**Calculated elastic constant C33, elastic constant C44 and mean nearest-neighbour distance of crystals that contain cadmium**

In the table, 9 crystals that contain cadmium are listed together with their elastic constant C33, elastic constant C44 and mean nearest-neighbour distance, obtained from SevenNet-l3i5 calculations performed in SevenNet 0.13.0.

<table>
<tr><th>crystal</th><th>C33 (GPa)</th><th>C44 (GPa)</th><th>mean nearest-neighbour distance (Å)</th></tr>
<tr><td>Ca2ZnCdSe4 (P4/mmm)</td><td>98.72</td><td>22</td><td>2.897</td></tr>
<tr><td>CdSn2S3 (P-3m1)</td><td>82.65</td><td>21</td><td>2.848</td></tr>
<tr><td>Cd5Te2Se2S (R3m)</td><td>67.14</td><td>11</td><td>2.690</td></tr>
<tr><td>Mg2ZnCdS4 (P4/mmm)</td><td>114.54</td><td>39</td><td>2.646</td></tr>
<tr><td>TiCdCu2Se4 (I-42m)</td><td>68.27</td><td>19</td><td>2.474</td></tr>
<tr><td>SrCd2F6 (P-3m1)</td><td>122.10</td><td>36</td><td>2.376</td></tr>
<tr><td>Ga3InCd2O8 (R-3m)</td><td>278.03</td><td>44</td><td>2.073</td></tr>
<tr><td>Sc2CdSnO6 (P-6m2)</td><td>115.43</td><td>47</td><td>2.066</td></tr>
<tr><td>Ta2CdO6 (P4_2/mnm)</td><td>331.45</td><td>53</td><td>2.033</td></tr>
</table>

The lowest elastic constant C33 was calculated for Cd5Te2Se2S, 67.14 GPa, whereas Ta2CdO6 reaches the highest elastic constant C33 in the set, 331.45 GPa. The elastic constants C44 roughly follow the elastic constants C33, with the higher elastic constants C44 found mostly among the crystals of higher elastic constant C33. This does not hold for SrCd2F6 compared with Mg2ZnCdS4. With a higher elastic constant C33, 122.10 GPa versus 114.54 GPa, SrCd2F6 nonetheless has a lower elastic constant C44, 36 GPa versus 39 GPa. For the subset of 3 crystals that contain oxygen, the average elastic constant C33 amounts to 241.64 GPa, whereas the other crystals average 92.24 GPa.